# Crystals that contain oxygen: effective hole mass, mean nearest-neighbour distance, effective electron mass and band gap

We run LAK calculations in VASP on 7 crystals that contain oxygen and collect their effective hole mass, mean nearest-neighbour distance, effective electron mass and band gap in the table below.

| crystal | hole mass (mₑ) | mean nearest-neighbour distance (Å) | electron mass (mₑ) | band gap (eV) |
|---|---|---|---|---|
| Sr2SnPbO6 (Fm-3m) | 1.12 | 2.230 | 0.135 | 0.39 |
| Bi2SeO2 (I4/mmm) | 0.56 | 2.545 | 0.195 | 0.89 |
| Si2GeSnO8 (Immm) | 1.38 | 1.826 | 0.330 | 3.44 |
| HfSiSn2O8 (Immm) | 1.66 | 1.915 | 0.338 | 3.01 |
| ZrHfPb2O6 (I4mm) | 0.64 | 2.144 | 0.340 | 2.85 |
| Nb2O5 (Pmmn) | 2.16 | 1.883 | 0.781 | 2.74 |
| YTaGe2O8 (I-4m2) | 2.77 | 1.826 | 1.874 | 4.16 |

When the mean nearest-neighbour distance goes up, the band gap mostly goes down. Bi2SeO2 breaks this: its mean nearest-neighbour distance is 2.545 Å against 2.230 Å for Sr2SnPbO6, so it has the larger mean nearest-neighbour distance, yet its band gap of 0.89 eV is larger than the 0.39 eV of Sr2SnPbO6. The band gap runs from 0.39 eV for Sr2SnPbO6 up to 4.16 eV for YTaGe2O8.